Below are surface energy and mean nearest-neighbour distance of 15 films with (010) faces. All values come from PET-OMat-S calculations in UPET 0.3.1.

| crystal | crystal structure | film | surface energy (J/m²) | mean nearest-neighbour distance (Å) |
|---|---|---|---|---|
| FeNiB2(010) | P2_1/m | 6.0 Å | 2.814 | 1.916 |
| CoNiB2(010) | Pmc2_1 | 11.7 Å | 2.147 | 1.924 |
| FeCoB2(010) | P2_1/m | 4.5 Å | 3.055 | 1.939 |
| In4As2PN(010) | Cm | 4.1 Å | 0.372 | 2.337 |
| Al4SbAsP2(010) | Cm | 10.1 Å | 0.640 | 2.412 |
| PdIrGe2(010) | Pmc2_1 | 6.2 Å | 1.306 | 2.448 |
| FeCoNi(010) | Imm2 | 8.8 Å | 2.477 | 2.471 |
| FeTe2(010) | Pnnm | 12.3 Å | 0.671 | 2.518 |
| MgAl2Cu(010) | Cmcm | 4.6 Å | 0.961 | 2.532 |
| NbVAs4(010) | Cm | 8.4 Å | 1.370 | 2.556 |
| TiGe2(010) | Immm | 3.5 Å | 1.033 | 2.633 |
| CuPtSn2(010) | Pnnm | 14.1 Å | 0.793 | 2.645 |
| W2Mo(010) | Fmmm | 6.8 Å | 3.090 | 2.683 |
| TaNbAl6(010) | C2/m | 5.7 Å | 1.940 | 2.710 |
| ZnHg2Te3(010) | Imm2 | 20.0 Å | 0.107 | 2.741 |

The surface energy varies without clear regard to the mean nearest-neighbour distance. Averaged over the 3 crystals that contain boron, the surface energy is 2.672 J/m². For the rest it is 1.230 J/m².